### Exercise: comparing density, mean nearest-neighbour distance and density of states near the Fermi level across crystals of two elements

The values in the table are not measured but calculated: density, mean nearest-neighbour distance and density of states near the Fermi level for 10 crystals of two elements, obtained with mBEEF in VASP. No calculation is needed for the mean atomic mass, which is determined by the formula alone.

```
crystal    structure  density (g/cm³)  mean nearest-neighbour distance (Å)  DOS within 0.2 eV of the Fermi level (states/eV per atom)  mean atomic mass (u)
Mn2B          I4/mcm             7.95                                 2.10                                                       0.81                  40.2
Nb2C            Pnnm             7.98                                 2.16                                                       0.42                  65.9
TiRh          P4/mmm             8.60                                 2.68                                                       1.09                  75.4
WSi2          I4/mmm            10.11                                 2.58                                                       0.07                  80.0
TaC      zinc blende            11.67                                 2.07                                                       0.33                  96.5
TaP        rock salt            11.24                                 2.50                                                       0.64                 106.0
TaP          WC type            11.43                                 2.51                                                       0.15                 106.0
Ta2C            R-3m            15.24                                 2.16                                                       0.58                 124.6
W2C             Pnnm            17.29                                 2.10                                                       0.48                 126.6
VW3            Fm-3m            16.86                                 2.68                                                       0.42                 150.6
```

In this table, the mean atomic mass and the mean nearest-neighbour distance show no clear relation.